Calculated minimum direct gaps for 18 crystals of three elements are tabulated here. Method: PBEsol+D3(BJ), program: GPAW 26.7.0. Relaxation was done separately, with PBEsol, ahead of these calculations. The mean atomic mass is not a calculated result. It follows from the formula.

| crystal | minimum direct gap (eV) | mean atomic mass (u) |
|---|---|---|
| MgBe2N2 (P-3m1) | 5.1 | 14.1 |
| Li2SiO3 (Cmc2_1) | 5.5 | 15.0 |
| CaSO4 (I4_1/a) | 6.1 | 22.7 |
| Al7GaN8 (Cm) | 3.8 | 23.2 |
| KHS (Pmc2_1) | 3.0 | 24.1 |
| MgZnO2 (Cm) | 1.9 | 30.4 |
| AlCuCl4 (P-42c) | 2.8 | 38.7 |
| MgZn2S3 (P3m1) | 2.2 | 41.9 |
| Al2InP3 (P3m1) | 1.8 | 43.6 |
| In2Ge2O7 (Fd-3m) | 1.4 | 44.3 |
| LiBeSb (P4/nmm) | 0.7 | 45.9 |
| Zn4SeS3 (P-43m) | 1.8 | 54.6 |
| MgCd2S3 (Imm2) | 1.7 | 57.6 |
| MgZnSe2 (R3m) | 1.5 | 61.9 |
| Ag3AsO3 (R3c) | 2.1 | 63.8 |
| AlAuO2 (P6_3/mmc) | 1.7 | 64.0 |
| KHgS (C2/m) | 1.1 | 90.6 |
| Cd4Te3Se (P-4m2) | 0.5 | 113.9 |

- CaSO4 has the largest minimum direct gap (6.1 eV), Cd4Te3Se the smallest (0.5 eV).
- As a rule, though not without exceptions, a crystal with a larger minimum direct gap has a lower mean atomic mass.
- Not every pair follows this. For Ag3AsO3 the minimum direct gap is 2.1 eV, for In2Ge2O7 it is 1.4 eV, yet the mean atomic mass of Ag3AsO3, at 63.8 u, is higher than the 44.3 u of In2Ge2O7.